Calculated effective electron mass, volume per atom and minimum direct gap of crystals of space group R3m that contain antimony

The following 13 crystals of space group R3m that contain antimony are listed with their effective electron mass, volume per atom and minimum direct gap, as calculated with PBEsol in the program GPAW.

```
crystal      electron mass (mₑ)  volume per atom (Å³)  minimum direct gap (eV)
AlBSbAs                    0.32                20.499                     1.16
CuSbS2                     0.74                21.288                     1.16
ZnAlSbTe                   0.11                28.472                     1.12
Tl3SbS3                    0.27                26.476                     1.11
Zr2Co2SbAs                 1.99                17.095                     1.11
Zr2Co2SbP                  2.11                16.580                     1.07
Zr2Co2BiSb                 1.68                18.704                     1.04
Mg2SbCl                    0.29                25.092                     0.66
InBSbP                     0.32                21.398                     0.65
Al2BiSb                    0.03                30.478                     0.48
HfFe2MoSb2                 0.42                17.196                     0.43
AlGaSbAs                   0.08                25.761                     0.41
Al3In2SbAs4                0.05                26.148                     0.35
```

Of the crystals in the table, Zr2Co2SbP has the largest effective electron mass at 2.11 mₑ, and Al2BiSb has the smallest, at 0.03 mₑ. On the whole, the crystals whose effective electron mass is larger are those whose volume per atom is smaller. One counterexample is ZnAlSbTe, whose effective electron mass of 0.11 mₑ is larger than that of Al3In2SbAs4 (0.05 mₑ), although its volume per atom, 28.472 Å³, is larger than the 26.148 Å³ of Al3In2SbAs4. Tl3SbS3 and AlGaSbAs also go against the trend. Tl3SbS3 has the larger effective electron mass of the two, 0.27 mₑ against 0.08 mₑ, and still its volume per atom is larger, with 26.476 Å³ for Tl3SbS3 and 25.761 Å³ for AlGaSbAs.

Some of the crystals considered here exist only on paper, and calculations like these do not show whether all of them can be made.